Notes on volume per atom and maximum zone-centre phonon frequency without LO shift in crystals of two elements

The table lists volume per atom and maximum zone-centre phonon frequency without LO shift for 10 crystals of two elements, all calculated with r2SCAN+rVV10 in VASP.

```json
[
  {"crystal": "BAs", "structure": "P3m1", "volume per atom (Å³)": 18.54, "max. phonon at Γ, no LO shift (cm⁻¹)": 850},
  {"crystal": "BSb", "structure": "P3m1", "volume per atom (Å³)": 18.22, "max. phonon at Γ, no LO shift (cm⁻¹)": 591},
  {"crystal": "PtO2", "structure": "CdI2 type", "volume per atom (Å³)": 11.38, "max. phonon at Γ, no LO shift (cm⁻¹)": 573},
  {"crystal": "SnO", "structure": "Pmn2_1", "volume per atom (Å³)": 18.88, "max. phonon at Γ, no LO shift (cm⁻¹)": 519},
  {"crystal": "CaF2", "structure": "fluorite", "volume per atom (Å³)": 13.34, "max. phonon at Γ, no LO shift (cm⁻¹)": 334},
  {"crystal": "AlIr", "structure": "CsCl type", "volume per atom (Å³)": 13.36, "max. phonon at Γ, no LO shift (cm⁻¹)": 300},
  {"crystal": "MgSc", "structure": "CsCl type", "volume per atom (Å³)": 23.13, "max. phonon at Γ, no LO shift (cm⁻¹)": 272},
  {"crystal": "MgSe", "structure": "rock salt", "volume per atom (Å³)": 20.22, "max. phonon at Γ, no LO shift (cm⁻¹)": 190},
  {"crystal": "CuBr", "structure": "P4/nmm", "volume per atom (Å³)": 21.38, "max. phonon at Γ, no LO shift (cm⁻¹)": 171},
  {"crystal": "CuI", "structure": "P4/nmm", "volume per atom (Å³)": 26.18, "max. phonon at Γ, no LO shift (cm⁻¹)": 148}
]
```

Most crystals with a higher maximum zone-centre phonon frequency without LO shift have a smaller volume per atom, but the trend is not strict. BAs goes against this: its maximum zone-centre phonon frequency without LO shift is higher than that of CaF2 (850 cm⁻¹ against 334 cm⁻¹), yet its volume per atom of 18.54 Å³ is larger than the 13.34 Å³ of CaF2. SnO and AlIr also go against the trend. SnO has the higher maximum zone-centre phonon frequency without LO shift (519 cm⁻¹ against 300 cm⁻¹), yet its volume per atom is larger (18.88 Å³ against 13.36 Å³). The largest volume per atom in the table is that of CuI (26.18 Å³), the smallest that of PtO2 (11.38 Å³).